**Crystals of space group P-31m, calculated volume per atom and lattice parameter c**

Listed below are 7 crystals of space group P-31m with their volume per atom and lattice parameter c, as computed with OFR2 in VASP.

\begin{tabular}{lrr}
\hline
crystal & volume per atom (Å³) & c (Å) \\
\hline
Mn2N & 9.623 & 4.34 \\
Cr2N & 9.483 & 4.38 \\
W2N & 12.241 & 4.80 \\
Mo2N & 12.119 & 4.80 \\
MgZn5Te6 & 23.499 & 6.59 \\
MgZnTe2 & 24.293 & 6.61 \\
Mg5ZnTe6 & 25.083 & 6.73 \\
\hline
\end{tabular}

A larger lattice parameter c tends to accompany a larger volume per atom, though not in every case. Cr2N and Mn2N are one exception. Cr2N has the larger lattice parameter c of the two, 4.38 Å compared with 4.34 Å, while its volume per atom, 9.483 Å³, is smaller than that of Mn2N, 9.623 Å³. Mg5ZnTe6 has the largest volume per atom in the table, 25.083 Å³. The smallest value, 9.483 Å³, belongs to Cr2N. Along Cr2N 9.483 Å³, Mo2N 12.119 Å³, W2N 12.241 Å³, one element descends its group, and each step raises the volume per atom. The mean volume per atom is 24.292 Å³ for the 3 crystals that contain tellurium and 10.867 Å³ for the rest.